**Calculated density of states near the Fermi level and net spin moment per atom of films with (010) faces**

The table below lists the density of states near the Fermi level and net spin moment per atom of 14 films with (010) faces, all calculated with PBE in VASP 6.6.1.

\begin{tabular}{lrrrr}
\hline
crystal & crystal structure & film & DOS within 0.2 eV of the Fermi level (states/eV per atom) & net moment per atom (μB) \\
\hline
CoNiF4(010) & Cmmm & 6.7 Å & 1.11 & 0.83 \\
VCrNi4(010) & – & 7 Å, Cr at the surface & 1.29 & 0.52 \\
TiRuO4(010) & Cmmm & 6.7 Å & 0.53 & 0.30 \\
CoCuAg(010) & P2\_1/m & 4.0 Å & 0.87 & 0.61 \\
AlCo(010) & C2/m & 7.7 Å & 0.95 & 0.37 \\
NbMn(010) & Cmmm & 11.3 Å & 1.01 & 0.43 \\
Fe3Co(010) & – & 8 Å, Co at the surface & 0.89 & 2.41 \\
FeCo(010) & Cmmm & 12.1 Å & 0.94 & 2.22 \\
Ni2AgAu(010) & C2/m & 6.9 Å & 1.13 & 0.26 \\
MnFe2Co(010) & Imm2 & 8.1 Å & 1.13 & 2.26 \\
FeNi(010) & P4/mmm & 5.4 Å & 1.23 & 1.78 \\
CoNiCu(010) & Imm2 & 9.0 Å & 1.24 & 0.79 \\
Fe3CoNiPt(010) & Amm2 & 3.7 Å & 1.24 & 1.98 \\
CoNi2Pd(010) & C2/m & 3.9 Å & 1.55 & 0.95 \\
\hline
\end{tabular}

Setting the net spin moment per atom against the density of states near the Fermi level, we find no consistent pattern in these crystals. The density of states near the Fermi level is highest for CoNi2Pd(010) (1.55 states/eV per atom) and lowest for TiRuO4(010) (0.53 states/eV per atom). Splitting the table, the mean density of states near the Fermi level is 1.26 states/eV per atom for the 7 crystals that contain nickel and 0.90 states/eV per atom for the remaining ones.